### Net spin moments per atom of crystals that contain oxygen

This table gives net spin moments per atom for 9 crystals that contain oxygen. Calculations done in ABINIT at the PBE level. Before these runs, all structures were relaxed with PBEsol. The mean atomic mass column comes from the formula, not from the calculations.

```
crystal      structure  net moment per atom (μB)  mean atomic mass (u)
NiO          rock salt                      0.76                    37
CaFeO2          P4/mmm                      0.74                    32
CsVO2           P4/mmm                      0.63                    54
ZnNi3O4          Pm-3m                      0.59                    38
KVO2            P4/mmm                      0.50                    31
CaRuPbBiO6       F-43m                      0.30                    65
NbRuO4            Cmmm                      0.05                    43
ZnCuH4S2O10        P-1                      0.00                    20
BaZrFe2O6           R3                      0.00                    44
```

Net spin moment per atom and mean atomic mass do not follow each other here in any clear way.